Density and isotopically pure lattice thermal conductivity at 300 K computed for crystals of space group I-4m2

The table lists the density and isotopically pure lattice thermal conductivity at 300 K of 6 crystals of space group I-4m2, calculated with PBEsol in VASP.

| crystal | density (g/cm³) | lattice thermal conductivity at 300 K, single isotopes (W/(m K)) |
|---|---|---|
| ZrHfSi2O8 | 5.8 | 16.7 |
| MgCd2Se3 | 4.9 | 5.4 |
| Ga2InAsP2 | 4.8 | 31.4 |
| Si2Sn | 4.0 | 35.4 |
| Al3SbP2 | 3.2 | 25.5 |
| Al2BP3 | 2.5 | 44.1 |

Compared pair by pair, the crystal whose density is higher usually has the lower isotopically pure lattice thermal conductivity at 300 K. The tendency does not hold for ZrHfSi2O8 and MgCd2Se3. Although ZrHfSi2O8 has a higher density (5.8 g/cm³ against 4.9 g/cm³), its isotopically pure lattice thermal conductivity at 300 K of 16.7 W/(m K) is higher than the 5.4 W/(m K) of MgCd2Se3. ZrHfSi2O8 has the highest density in the table, 5.8 g/cm³, and Al2BP3 has the lowest density, 2.5 g/cm³. For the 3 entries that contain phosphorus, the mean density comes to 3.5 g/cm³. The other entries average 4.9 g/cm³.